Work function and density of states near the Fermi level computed for films that contain copper

For 7 films that contain copper, work function and density of states near the Fermi level were calculated with PBE+D3(BJ) using GPAW and are tabulated below. Before these calculations, each structure was relaxed with PBEsol.

```
crystal          crystal structure                     film  work function (eV)  DOS within 0.2 eV of the Fermi level (states/eV per atom)
CuBi(10-10)              NiAs type                   15.0 Å                3.98                                                       0.32
Cu3AuSn4(10-10)              P-3m1                    3.6 Å                4.22                                                       0.43
Al2Cu(110)                    Pmmm                    8.7 Å                4.25                                                       0.41
Cu2AuSn(001)                  Cmcm                    6.6 Å                4.39                                                       0.38
CuAg2Sb(010)                Pmn2_1                   10.3 Å                4.45                                                       0.29
Cu2Au(001)                       –  11 Å, Au at the surface                5.01                                                       0.30
CuO(101)                  P4_2/mmc                    5.0 Å                5.09                                                       0.65
```

The work function ranges from 3.98 eV for CuBi(10-10) to 5.09 eV for CuO(101). Density of states near the Fermi level and work function show no clear relation in this table.